For 10 sheets that contain bismuth, the table gives the layer spacing and mean nearest-neighbour distance as calculated with SevenNet-0+D3(BJ) in SevenNet 0.13.0.

```
crystal                       form  layer spacing (Å)  mean nearest-neighbour distance (Å)
BiSe2                     2 layers               4.83                                 2.63
BiSbTeSe2                 3 layers               9.61                                 2.90
Bi2Te2Se                  2 layers              10.00                                 3.05
BiBr3                     2 layers               6.26                                 2.89
BiClO                     2 layers               7.41                                 2.57
Bi2Sb4Te7Se2              2 layers               9.98                                 2.98
Bi2Te3        parallel, Te over Te              11.03                                 3.09
BiSbTe2Se                 2 layers               9.94                                 2.98
MnBi2Te4                  2 layers              13.71                                 2.96
BiSbSe3                   2 layers               9.44                                 2.86
```

The mean nearest-neighbour distance is largest for Bi2Te3 (3.09 Å) and smallest for BiClO (2.57 Å). In general, the layer spacing is larger for crystals whose mean nearest-neighbour distance is larger. Against this tendency, Bi2Te2Se has a larger mean nearest-neighbour distance than MnBi2Te4 (3.05 Å and 2.96 Å) and still a smaller layer spacing (10.00 Å and 13.71 Å). The mean nearest-neighbour distance of BiSbTe2Se (2.98 Å) is close to that of MnBi2Te4 (2.96 Å), whereas their layer spacing differs clearly, at 9.94 Å and 13.71 Å.